### A table of distance to the site's neighbours, change in volume per atom, density of states near the Fermi level and substitution energy for zirconium-doped crystals that contain nitrogen

Below you will find 13 zirconium-doped crystals that contain nitrogen. Their distance to the site's neighbours, change in volume per atom, density of states near the Fermi level and substitution energy were calculated with r2SCAN, and the unnamed code was the program used.

```
crystal     crystal structure                      defect  mean distance to neighbours (Å)  change in volume (%)  DOS within 0.4 eV of the Fermi level (states/eV per atom)  substitution energy (eV)
HfNbCN                    R3m  Zr-doped, cell of 28 atoms                           2.2788                 1.069                                                       0.29                      -1.2
YNbN2                P6_3/mmc  Zr-doped, cell of 32 atoms                           2.2929                 1.005                                                       0.13                      -0.8
Ti2N                 I4_1/amd  Zr-doped, cell of 30 atoms                           2.1921                 1.579                                                       0.46                       0.4
Ti2InN               P6_3/mmc  Zr-doped, cell of 32 atoms                           2.2195                 1.517                                                       0.51                       0.3
Hf3Ti3C2N4                 Cm  Zr-doped, cell of 36 atoms                           2.2563                 1.307                                                       0.29                       0.0
HfTi3N4                  Cmmm  Zr-doped, cell of 32 atoms                           2.2254                 1.675                                                       0.40                       0.2
Ta2NbN3                 P-62c  Zr-doped, cell of 36 atoms                           2.2271                 0.795                                                       0.09                      -1.3
HfTi2CN2                 Imm2  Zr-doped, cell of 30 atoms                           2.2447                 1.785                                                       0.33                       0.1
Hf3TaNb2N6               P3m1  Zr-doped, cell of 48 atoms                           2.2510                 0.150                                                       0.29                       0.0
HfTi4N5                  R-3m  Zr-doped, cell of 40 atoms                           2.2361                 0.158                                                       0.39                       0.0
NbN                   WC type  Zr-doped, cell of 36 atoms                           2.2733                 0.656                                                       0.22                      -0.2
WN                    WC type  Zr-doped, cell of 36 atoms                           2.2415                 0.943                                                       0.48                      -3.7
Sc4InN3              P6_3/mmc  Zr-doped, cell of 48 atoms                           2.1807                 0.140                                                       0.25                       0.5
```

Next, compare distance to the site's neighbours and substitution energy. In this table, a larger distance to the site's neighbours usually goes along with a lower substitution energy. Not every pair follows it. Compare Zr-doped Hf3Ti3C2N4 and Zr-doped Ta2NbN3: the distance to the site's neighbours of Zr-doped Hf3Ti3C2N4 is 2.2563 Å, that of Zr-doped Ta2NbN3 is 2.2271 Å, but for the substitution energy we find 0.0 eV for Zr-doped Hf3Ti3C2N4 and -1.3 eV for Zr-doped Ta2NbN3, so the substitution energy of Zr-doped Hf3Ti3C2N4 is higher. Even with almost the same distance to the site's neighbours, 2.2447 Å for Zr-doped HfTi2CN2 and 2.2415 Å for Zr-doped WN, these two crystals differ clearly in substitution energy, at 0.1 eV and -3.7 eV.

Here every defect is neutral, and the energies assume that atoms are exchanged with the pure elements.